### Mean nearest-neighbour distance, electron affinity and ionisation energy of films with (110) faces

For 9 films with (110) faces, the mean nearest-neighbour distance, electron affinity and ionisation energy were calculated with revPBE in SIESTA 5.4.2 and are given in the table.

| crystal | crystal structure | film | mean nearest-neighbour distance (Å) | electron affinity (eV) | ionisation energy (eV) |
|---|---|---|---|---|---|
| BeTe(110) | zinc blende | 5.9 Å | 2.4367 | 4.345 | 5.5 |
| GaAs(110) | – | 8 Å, As at the surface | 2.4887 | 3.588 | 4.6 |
| Ga2AsP(110) | – | 8 Å, P at the surface | 2.4279 | 3.782 | 4.9 |
| BP(110) | zinc blende | 9.6 Å | 1.9556 | 4.891 | 5.5 |
| Ga2SbAs(110) | – | 8 Å, Sb at the surface | 2.5204 | 3.435 | 4.0 |
| CuInS2(110) | I-42d | 3.9 Å | 2.3670 | 3.967 | 5.3 |
| Ga2AsN(110) | – | 8 Å, N at the surface | 2.1373 | 4.651 | 4.7 |
| CdBiS2Br(110) | C2/m | 7.8 Å | 2.6311 | 4.061 | 6.1 |
| TiO2(110) | C2/m | 10.7 Å | 1.8379 | 4.369 | 7.1 |

Electron affinity ranges from 3.435 eV for Ga2SbAs(110) to 4.891 eV for BP(110). As a rule, a larger electron affinity goes with a smaller mean nearest-neighbour distance, though not in every case. BeTe(110) and CuInS2(110) do not fit. The electron affinity is larger for BeTe(110) (4.345 eV against 3.967 eV), while the mean nearest-neighbour distance of BeTe(110) is larger (2.4367 Å against 2.3670 Å). For the 4 crystals that contain gallium, the mean electron affinity is 3.864 eV, against 4.327 eV for the others. Nearly equal electron affinity does not mean nearly equal mean nearest-neighbour distance. For BeTe(110) and TiO2(110) the electron affinity is 4.345 eV and 4.369 eV, the mean nearest-neighbour distance 2.4367 Å and 1.8379 Å.